## Calculated mean nearest-neighbour distance and surface energy of films that contain nitrogen

The table below lists the mean nearest-neighbour distance and surface energy of 7 films that contain nitrogen, calculated with CHGNet 0.3.0+D3(BJ) in the chgnet package.

```
crystal         crystal structure    film  mean nearest-neighbour distance (Å)  surface energy (J/m²)
Ge3N4(0001)                P6_3/m   4.6 Å                               1.8068                   1.66
AlGa4InN6(010)                 Cm   9.8 Å                               1.9160                   1.35
YSc2InN4(100)               I-4m2  11.6 Å                               2.2218                   0.90
Sc2InN3(100)                 C2/m   9.6 Å                               2.1475                   1.50
MgSiN2(100)                Pna2_1  13.3 Å                               1.8001                   1.97
Si2GeN4(100)               P2_1/m  13.5 Å                               1.7381                   1.76
Si3N4(0001)                P6_3/m   5.9 Å                               1.6717                   2.60
```

Crystals with a higher surface energy mostly have a smaller mean nearest-neighbour distance, though not in every case. Compare Sc2InN3(100) with AlGa4InN6(010). The surface energy of Sc2InN3(100) is higher (1.50 J/m² against 1.35 J/m²), yet its mean nearest-neighbour distance (2.1475 Å) is larger than that of AlGa4InN6(010) (1.9160 Å). The largest mean nearest-neighbour distance in the table belongs to YSc2InN4(100) (2.2218 Å), the smallest to Si3N4(0001) (1.6717 Å).